Here we compare 10 crystals that contain calcium in terms of their effective electron mass, refractive index, effective hole mass and formation energy. The values were computed with PBEsol, using VASP.

```
crystal	structure	electron mass (mₑ)	long-wavelength refractive index	hole mass (mₑ)	formation energy (eV/atom)
Ca2H3NO6	P-62m	1.829	1.75	3.2	-1.6745
Ca2Cl3F	Pn-3m	0.721	1.74	0.9	-2.6620
Ca4SeO3	Pm-3m	0.473	2.15	0.6	-2.4300
CaMg2S3	P-3m1	0.465	2.34	0.5	-1.7066
CaLiH3	cubic perovskite	0.458	2.34	0.3	-0.5361
CaAl2SnO6	R-3	0.428	1.79	2.3	-2.7105
CaBiAsO6	P312	0.411	2.09	3.7	-1.6427
Sr2CaSe3	P-3m1	0.370	2.36	0.4	-2.0540
CaZn3O4	I-42m	0.260	2.10	1.1	-1.8209
CaZn2Cd3S6	P3m1	0.170	2.40	0.6	-0.8441
```

Crystals with a larger effective hole mass mostly show a lower refractive index, even if a few do not follow this pattern. Compare CaBiAsO6 with Ca2Cl3F. Although CaBiAsO6 has the larger effective hole mass (3.7 mₑ versus 0.9 mₑ), its refractive index of 2.09 is higher than that of Ca2Cl3F, which is 1.74. A useful split is between the 5 crystals that contain oxygen and the others. The mean refractive index is 1.98 for the former and 2.24 for the latter.